**Calculated density of states near the Fermi level and work function for films with (110) faces**

For 8 films with (110) faces, rVV10 calculations in VASP yield the density of states near the Fermi level and work function shown in the table. We relax all structures with PBE before these calculations.

| crystal | crystal structure | film | DOS within 0.2 eV of the Fermi level (states/eV per atom) | work function (eV) |
|---|---|---|---|---|
| ZrTiN2(110) | P4/mmm | 6.7 Å | 0.47 | 2.7 |
| TiN(110) | rock salt | 7.5 Å | 0.54 | 3.4 |
| TaVC2(110) | P4/mmm | 10.9 Å | 0.56 | 4.1 |
| Hf2NiRu(110) | Heusler | 9.1 Å | 0.75 | 4.3 |
| AlGeAsSe(110) | P4/mmm | 10.9 Å | 0.22 | 4.4 |
| TiMoSi4(110) | F222 | 6.1 Å | 0.64 | 4.4 |
| MgRh(110) | CsCl type | 6.6 Å | 0.93 | 4.6 |
| CoPt(110) | P4/mmm | 3.8 Å | 1.42 | 5.4 |

The work function ranges from 2.7 eV for ZrTiN2(110) up to 5.4 eV for CoPt(110). A larger work function usually goes with a higher density of states near the Fermi level in this set. AlGeAsSe(110) and TaVC2(110) go the other way. AlGeAsSe(110) has the larger work function, 4.4 eV against 4.1 eV, and still its density of states near the Fermi level is lower, 0.22 states/eV per atom against 0.56 states/eV per atom. The 3 crystals that contain titanium have a mean work function of 3.5 eV, the others 4.6 eV.